The table summarizes PBE results from VASP for the density, effective electron mass and band gap of 8 crystals that contain antimony.

| crystal | structure | density (g/cm³) | electron mass (mₑ) | band gap (eV) |
|---|---|---|---|---|
| KV2SbO8 | R-3 | 3.3 | 2.99 | 2.65 |
| Al4GaSb5 | R3m | 4.3 | 0.05 | 0.53 |
| Cs2AgSbBr6 | Fm-3m | 4.4 | 0.27 | 0.88 |
| CdHgSb2S4Cl2 | Pmn2_1 | 5.0 | 0.40 | 1.42 |
| AuSbS2 | C2/c | 5.3 | 0.55 | 1.36 |
| LiSbTe2 | R-3m | 5.5 | 0.15 | 0.71 |
| Sb2As2Te5Se | Pm | 5.9 | 0.25 | 0.35 |
| BiSbTe3 | Pmc2_1 | 6.4 | 0.24 | 0.40 |

Looking down the table, the crystals with a larger effective electron mass mostly show a larger band gap as well. Not every crystal follows this pattern. Compare Sb2As2Te5Se and Al4GaSb5, whose effective electron mass values are 0.25 mₑ and 0.05 mₑ, respectively. Although the effective electron mass of Sb2As2Te5Se is larger, its band gap (0.35 eV) is smaller than that of Al4GaSb5 (0.53 eV). Of all entries, KV2SbO8 shows the largest effective electron mass, 2.99 mₑ, and Al4GaSb5 the smallest, 0.05 mₑ.